The table holds calculated volume per atom and density. It covers 11 crystals of space group P1. The calculations used PBEsol in VASP. The mass column needs no calculation. The formula fixes it.

| crystal | volume per atom (Å³) | density (g/cm³) | mean atomic mass (u) |
|---|---|---|---|
| ScAlH6 | 7 | 2.3 | 10 |
| AlN | 11 | 3.1 | 20 |
| ScAl3N4 | 11 | 3.4 | 23 |
| GaAlN2 | 11 | 4.8 | 31 |
| K2GaCl6 | 25 | 2.6 | 40 |
| Al6InTlB2BiN9 | 12 | 5.9 | 42 |
| InP4 | 20 | 4.0 | 48 |
| Ga2AsN | 16 | 5.8 | 57 |
| KSnBr5 | 36 | 3.7 | 80 |
| Nb2GeSb4 | 23 | 7.5 | 106 |
| Zr5Au7Sn4 | 20 | 12.2 | 144 |

- The volume per atom ranges from 7 Å³ for ScAlH6 to 36 Å³ for KSnBr5.
- The volume per atom and the mean atomic mass tend to rise together. A larger volume per atom usually comes with a higher mean atomic mass.
- Compare K2GaCl6 and Ga2AsN. The volume per atom of K2GaCl6 is larger: 25 Å³ against 16 Å³. But its mean atomic mass is lower: 40 u against 57 u.
- Split the table. The 5 crystals that contain aluminium average 10 Å³ in volume per atom. The others average 23 Å³.